The table lists the bulk modulus, shear modulus and lattice parameter a of 8 crystals of space group P2_1 that contain arsenic, calculated with PET-OMat-S in UPET 0.3.1.

```
crystal     bulk modulus (GPa)  shear modulus (GPa)   a (Å)
CoAsP                    148.2                   95  5.7434
Co2SbAsS2                123.7                   80  5.7168
Co2SbAsSe2               117.3                   73  5.9005
Ga3AsPN                   88.2                   55  6.4091
Ni2AsPS2                 105.7                   60  5.6229
MnAlFeAs                 116.7                   69  4.6907
Fe2SbAsS2                152.8                   96  5.8978
Ni2BiAsP2                106.0                   46  5.8032
```

The values of lattice parameter a span from 6.4091 Å for Ga3AsPN down to 4.6907 Å for MnAlFeAs. The table shows no clear relation between the lattice parameter a and the bulk modulus. The lattice parameter a is almost equal for CoAsP and Ni2BiAsP2, at 5.7434 Å and 5.8032 Å. Their bulk moduli differ clearly, at 148.2 GPa and 106.0 GPa.